## Crystals that contain tellurium: calculated bulk modulus and minimum optical phonon frequency

The following table gathers calculated values of the bulk modulus and minimum optical phonon frequency for 16 crystals that contain tellurium. All of them come from Stillinger-Weber calculations carried out in LAMMPS 22 Jul 2025.

| crystal | bulk modulus (GPa) | min. optical phonon at Γ (cm⁻¹) |
|---|---|---|
| Cd4HgTe4Se (Imm2) | 44.0 | 42.7 |
| ZnCd2Hg3Te6 (Cm) | 44.1 | 44.6 |
| ZnHg4Te4Se (R3m) | 46.4 | 22.3 |
| ZnCd4Te3Se2 (Imm2) | 48.3 | 42.1 |
| Zn4CdTe5 (R3m) | 50.2 | 30.4 |
| CdHg3Te2S2 (Cmm2) | 50.4 | 50.4 |
| Hg5TeSe2S2 (I-4m2) | 54.1 | 35.3 |
| Hg6TeSe3S2 (C2) | 54.8 | 52.6 |
| Cd6TeSe3S2 (P2) | 56.2 | 36.2 |
| Zn3Te2Se (P6_3mc) | 69.5 | 32.3 |
| Zn2TeSe (R3m) | 78.2 | 76.2 |
| Zn5Te2S3 (C2) | 88.3 | 105.0 |
| Zn5Te3S2 (R3m) | 88.4 | 40.3 |
| Zn6TeSe2S3 (P3m1) | 94.3 | 39.9 |
| Zn5Hg2TeS6 (R3m) | 96.0 | 28.5 |
| Zn5TeS4 (R3m) | 106.2 | 45.5 |

The minimum optical phonon frequency spans a range from 22.3 cm⁻¹ for ZnHg4Te4Se to 105.0 cm⁻¹ for Zn5Te2S3. No clear connection between the minimum optical phonon frequency and the bulk modulus emerges from these data.